The values in this table come from revPBE calculations in SIESTA and cover the density of states near the Fermi level and maximum atomic spin moment of 7 crystals that contain copper. Before these calculations, we relax all crystal structures with PBEsol. Unlike the other columns, the mean atomic mass requires no calculation beyond the formula.

```
crystal,structure,DOS within 0.2 eV of the Fermi level (states/eV per atom),max. spin moment of an atom (μB),mean atomic mass (u)
CoCuPt2,P2/m,1.173,1.9,128.2
CoCu3Ag,Imm2,0.840,1.6,71.5
CoCu2,CdI2 type,0.736,1.5,62.0
NiCu,C2/m,1.042,0.2,61.1
CoNi2Cu,P2/m,1.292,1.7,60.0
Al2Co2Cu,I4/mmm,0.717,1.3,47.1
GaInCuO4,R3m,0.798,0.0,44.6
```

The largest maximum atomic spin moment belongs to CoCuPt2 (1.9 μB), the smallest to GaInCuO4 (0.0 μB). In general, the mean atomic mass rises with the maximum atomic spin moment, although not in every case. Counter to this tendency, the mean atomic mass of CoNi2Cu (60.0 u) is lower than that of CoCu2 (62.0 u), even though the maximum atomic spin moment of CoNi2Cu is larger (1.7 μB vs 1.5 μB).